## Ionisation energy, band gap and electron affinity of films that contain zinc

The table lists ionisation energy, band gap and electron affinity for 11 films that contain zinc, calculated with PBE in GPAW 26.7.0. The crystal structures were relaxed beforehand with PBEsol.

| crystal | crystal structure | film | ionisation energy (eV) | band gap (eV) | electron affinity (eV) |
|---|---|---|---|---|---|
| LiZnN(110) | half-Heusler | 10.3 Å | 3.668 | 0.63 | 3.040 |
| ZnSiCS(11-20) | – | 8 Å, S at the surface | 4.797 | 0.79 | 4.010 |
| HgZnTe2(11-20) | R3m | 6.7 Å | 4.997 | 1.19 | 3.811 |
| ZnCdTe2(110) | I-42d | 8.9 Å | 5.229 | 1.65 | 3.574 |
| Zn3Te2Se(10-10) | – | 11 Å, Se at the surface | 5.379 | 1.59 | 3.786 |
| Zn3Te2S(10-10) | – | 11 Å, S at the surface | 5.389 | 1.44 | 3.948 |
| Zn2TeS(11-20) | P3m1 | 6.1 Å | 5.603 | 2.23 | 3.370 |
| ZnSe(110) | zinc blende | 4.0 Å | 5.747 | 2.44 | 3.303 |
| MgZn3O4(11-20) | P3m1 | 8.1 Å | 5.881 | 1.69 | 4.187 |
| CdZnS2(11-20) | – | 8 Å, S at the surface | 6.117 | 2.21 | 3.912 |
| ZnSiS3(010) | Cc | 5.6 Å | 6.144 | 1.69 | 4.454 |

On the whole, band gap follows ionisation energy. Entries with a higher ionisation energy mostly show a larger band gap. The tendency does not hold for ZnSiS3(010) compared with ZnSe(110). Although the ionisation energy of ZnSiS3(010) is higher (6.144 eV against 5.747 eV), its band gap, 1.69 eV, is smaller than the 2.44 eV of ZnSe(110). The highest ionisation energy in the table belongs to ZnSiS3(010) (6.144 eV), the lowest to LiZnN(110) (3.668 eV).